**Point defects in crystals that contain hydrogen compared by substitution energy and distance to the site's neighbours**

Listed here are 11 point defects in crystals that contain hydrogen together with their substitution energy and distance to the site's neighbours, each obtained from an r2SCAN calculation in the unnamed plane-wave code.

<table>
<tr><th>crystal</th><th>crystal structure</th><th>defect</th><th>substitution energy (eV)</th><th>mean distance to neighbours (Å)</th></tr>
<tr><td>MnHO2</td><td>P2_1/c</td><td>F-doped, cell of 32 atoms</td><td>-0.3</td><td>1.65</td></tr>
<tr><td>MnNiHO3</td><td>Cmc2_1</td><td>Al-doped, cell of 24 atoms</td><td>-2.7</td><td>1.87</td></tr>
<tr><td>InHO2</td><td>Pmn2_1</td><td>P-doped, cell of 32 atoms</td><td>6.1</td><td>1.93</td></tr>
<tr><td>ZnH2O2</td><td>–</td><td>In-doped, sheet, cell of 45 atoms</td><td>0.9</td><td>2.16</td></tr>
<tr><td>CsCaH3</td><td>R-3m</td><td>Y-doped, −1% biaxial strain in the (111) plane, cell of 35 atoms</td><td>1.0</td><td>2.19</td></tr>
<tr><td>LiH</td><td>rock salt</td><td>Ga-doped, cell of 54 atoms</td><td>3.5</td><td>2.23</td></tr>
<tr><td>NaHO</td><td>P2_1/m</td><td>Sr-doped, cell of 48 atoms</td><td>-0.7</td><td>2.67</td></tr>
<tr><td>RbGaSbH</td><td>P3m1</td><td>Bi-doped, cell of 36 atoms</td><td>0.4</td><td>2.76</td></tr>
<tr><td>KCuH3</td><td>I4/mcm</td><td>Rb-doped, cell of 40 atoms</td><td>0.2</td><td>2.90</td></tr>
<tr><td>Th2GaH4</td><td>I4/mcm</td><td>Si-doped, cell of 42 atoms</td><td>-0.1</td><td>3.16</td></tr>
<tr><td>SrHBr</td><td>P4/nmm</td><td>Te-doped, cell of 48 atoms</td><td>3.1</td><td>3.28</td></tr>
</table>

Within this table there is no discernible connection between the distance to the site's neighbours and the substitution energy. The substitution energy ranges from -2.7 eV for Al-doped MnNiHO3 to 6.1 eV for P-doped InHO2.